For this exercise, 13 crystals of space group Cmmm were calculated with PBEsol in FLEUR MaX-R8.1, and the table gives their densities of states near the Fermi level. A relaxation with r2SCAN preceded these calculations and provided the crystal structures. Unlike the other columns, the mean atomic mass comes straight from the formula and not from the calculations.

| crystal | DOS within 0.2 eV of the Fermi level (states/eV per atom) | mean atomic mass (u) |
|---|---|---|
| Ti4Al3In | 0.904 | 48.40 |
| NbMo | 0.624 | 94.43 |
| Ti2SiGe | 0.621 | 49.11 |
| NbSi | 0.517 | 60.50 |
| VCoO4 | 0.508 | 28.98 |
| TaW5 | 0.398 | 183.36 |
| Al7Cu | 0.343 | 31.55 |
| Cu2PbO3 | 0.332 | 63.71 |
| Ti4C3O | 0.325 | 30.44 |
| Hg2SnPbS4 | 0.255 | 106.92 |
| Y3TiN4 | 0.201 | 46.33 |
| Y3ZrN4 | 0.148 | 51.75 |
| Y3HfN4 | 0.142 | 62.65 |

Knowing the mean atomic mass of a crystal here tells us little about its density of states near the Fermi level. When one element is replaced by the one below it in the periodic table, the density of states near the Fermi level goes down each time (Y3TiN4 0.201 states/eV per atom, Y3ZrN4 0.148 states/eV per atom, Y3HfN4 0.142 states/eV per atom).